Using WC as implemented in PySCF, the density of states near the Fermi level and work function were computed for 7 films with (110) faces. The table summarizes these values. The atomic positions and cell shapes were optimized in advance with another method, PBE.

```json
[
  {"crystal": "TaNb3(110)", "crystal structure": "Fm-3m", "film": "4.7 Å", "DOS within 0.2 eV of the Fermi level (states/eV per atom)": 1.4, "work function (eV)": 4.801},
  {"crystal": "Li2CuGe(110)", "crystal structure": "F-43m", "film": "8.5 Å", "DOS within 0.2 eV of the Fermi level (states/eV per atom)": 0.4, "work function (eV)": 4.027},
  {"crystal": "KPb2(110)", "crystal structure": "–", "film": "11 Å, Pb at the surface", "DOS within 0.2 eV of the Fermi level (states/eV per atom)": 1.4, "work function (eV)": 4.367},
  {"crystal": "K(110)", "crystal structure": "bcc", "film": "18.7 Å", "DOS within 0.2 eV of the Fermi level (states/eV per atom)": 0.9, "work function (eV)": 2.374},
  {"crystal": "AlPt(110)", "crystal structure": "CsCl type", "film": "6.6 Å", "DOS within 0.2 eV of the Fermi level (states/eV per atom)": 0.4, "work function (eV)": 4.845},
  {"crystal": "Nb(110)", "crystal structure": "bcc", "film": "7.0 Å", "DOS within 0.2 eV of the Fermi level (states/eV per atom)": 1.4, "work function (eV)": 4.968},
  {"crystal": "CuAu(110)", "crystal structure": "P4/mmm", "film": "6.1 Å", "DOS within 0.2 eV of the Fermi level (states/eV per atom)": 0.3, "work function (eV)": 5.107}
]
```

The work function ranges from 2.374 eV for K(110) to 5.107 eV for CuAu(110). In this table, the work function and the density of states near the Fermi level show no clear relation to each other. A similar work function does not guarantee a similar density of states near the Fermi level. For TaNb3(110) the two values are 4.801 eV and 1.4 states/eV per atom, and for AlPt(110) they are 4.845 eV and 0.4 states/eV per atom.